The following values of minimum direct gaps for 11 crystals that contain silicon are calculated, not measured. The calculations used AM05 as implemented in Quantum ESPRESSO 7.5. Before these calculations, the structures had been relaxed using r2SCAN. Mean atomic masses are taken from the chemical formula rather than from the calculations.

| crystal | minimum direct gap (eV) | mean atomic mass (u) |
|---|---|---|
| Si2GeO6 (C222) | 4.822 | 25.0 |
| Si9C (I-4) | 1.021 | 26.5 |
| SiGeO4 (I4_1md) | 3.083 | 27.5 |
| Y2Si2O7 (P2_1/m) | 5.475 | 31.5 |
| Si3Sn2O10 (Imm2) | 3.232 | 32.1 |
| SnSiO4 (Cc) | 3.270 | 35.1 |
| SnSiO4 (P312) | 2.075 | 35.1 |
| HfSi2O6 (C222) | 5.400 | 36.7 |
| La2Si2O7 (P2_1/m) | 4.975 | 40.5 |
| HfSiO4 (I4_1md) | 3.329 | 45.1 |
| SiSn5C6 (P31m) | 1.462 | 57.8 |

The minimum direct gap is largest for Y2Si2O7, at 5.475 eV, and smallest for Si9C, at 1.021 eV. Within this set, the minimum direct gap and the mean atomic mass vary largely independently of each other. Splitting the table, the 4 crystals that contain tin give a mean minimum direct gap of 2.510 eV, while the others give 4.015 eV.